Using Elk with WC, the minimum direct gaps were calculated for 13 crystals that contain phosphorus, and the table below presents them side by side. The structures used here were not relaxed with the same method but had been relaxed beforehand with r2SCAN. The mean atomic mass requires no calculation of the crystal at all, since it follows from the formula.

```
crystal       structure  mean atomic mass (u)  minimum direct gap (eV)
AlInP2             P3m1                 50.94                    1.468
GaB2As2P           P3m1                 45.36                    1.262
Li3P           P6_3/mmc                 12.95                    2.087
CaLiP             P-62m                 26.00                    1.322
InP            wurtzite                 72.90                    0.509
Al3AsP2            P3m1                 36.30                    2.367
SrPbPBr            Pmm2                101.42                    1.109
ZrTiCo2P2         P-4m2                 53.15                    1.481
B3AsP2             Imm2                 28.22                    1.739
LiMgP      half-Heusler                 20.74                    2.396
Al2InSbP2          Imm2                 58.75                    0.245
InP         zinc blende                 72.90                    0.455
BaPbPBr            Pmm2                113.85                    0.988
```

A general trend links the two properties, in that a higher mean atomic mass usually comes with a smaller minimum direct gap. Compare SrPbPBr with Al2InSbP2: SrPbPBr has the higher mean atomic mass, 101.42 u against 58.75 u, while its minimum direct gap of 1.109 eV is larger than the 0.245 eV of Al2InSbP2. The same reversal appears when Al3AsP2 is compared with CaLiP. The mean atomic mass of Al3AsP2, 36.30 u, is higher than that of CaLiP, 26.00 u, whereas the minimum direct gap of Al3AsP2 is larger, at 2.367 eV against 1.322 eV. Of all the crystals in the table, LiMgP has the largest minimum direct gap, at 2.396 eV, whereas Al2InSbP2 has the smallest minimum direct gap, at 0.245 eV. Among the crystals in the table, 4 contain indium. Their mean minimum direct gap is 0.669 eV, whereas the mean for the others is 1.639 eV.